Results for crystals of space group R32: elastic constant C13 and elastic constant C12

We calculated the elastic constant C13 and elastic constant C12 of 12 crystals of space group R32. The calculations used PET-OMat-S and were run in UPET 0.3.1. The mean atomic mass comes from the formula, not from the calculations.

| crystal | mean atomic mass (u) | C13 (GPa) | C12 (GPa) |
|---|---|---|---|
| SnO2 | 50 | 24.6 | 12.37 |
| GeO2 | 35 | 39.9 | 23.44 |
| SiO2 | 20 | 61.5 | 29.54 |
| Al5Mo | 38 | 108.6 | 40.40 |
| Zr3Ti2Al | 66 | 65.7 | 64.18 |
| Mg3V2As3 | 50 | 32.6 | 66.12 |
| Co3Au3O8 | 64 | 106.1 | 85.38 |
| Ti3Al2W3 | 94 | 128.6 | 115.56 |
| LaTi2PbO6 | 54 | 119.3 | 169.44 |
| VGaO3 | 34 | 129.4 | 170.05 |
| Mo3PC2 | 57 | 201.4 | 171.74 |
| Zr3Ta2Al | 110 | 82.3 | 204.25 |

The highest elastic constant C13 belongs to Mo3PC2, at 201.4 GPa. The lowest belongs to SnO2, at 24.6 GPa. As a tendency, the elastic constant C12 is higher in crystals whose elastic constant C13 is higher. Compare Ti3Al2W3 with Zr3Ta2Al. The elastic constant C13 is 128.6 GPa for Ti3Al2W3 and 82.3 GPa for Zr3Ta2Al. The elastic constant C12 is 115.56 GPa for Ti3Al2W3 and 204.25 GPa for Zr3Ta2Al, so it is lower for the crystal with the higher elastic constant C13. Consider the series SiO2 61.5 GPa, GeO2 39.9 GPa, SnO2 24.6 GPa. One element moves down its group, and the elastic constant C13 goes down each time.